For 8 sulfur-doped crystals, substitution energy, change in volume per atom and distance to the site's neighbours were calculated with SevenNet-l3i5 using SevenNet. The results are given below.

```
crystal  crystal structure                     defect  substitution energy (eV)  change in volume (%)  mean distance to neighbours (Å)
CuI            zinc blende  S-doped, cell of 32 atoms                      0.06                  -2.0                            2.212
YSe              rock salt  S-doped, cell of 32 atoms                     -0.46                  -0.6                            2.750
BaCd2P2              P-3m1  S-doped, cell of 30 atoms                     -0.98                   0.1                            2.847
HfNbCN                P3m1  S-doped, cell of 36 atoms                      1.56                   2.0                            2.422
ZrN              rock salt  S-doped, cell of 32 atoms                      1.57                   2.5                            2.455
Sc3AlN4               Cmmm  S-doped, cell of 32 atoms                      1.18                   3.8                            2.404
Ca3PbF8               Cmmm  S-doped, cell of 24 atoms                      5.78                   5.4                            2.882
In3As2N               P3m1  S-doped, cell of 24 atoms                     -2.61                   7.0                            2.764
```

In this set of crystals, substitution energy shows no clear dependence on change in volume per atom. Substitution energy ranges from -2.61 eV for S-doped In3As2N to 5.78 eV for S-doped Ca3PbF8.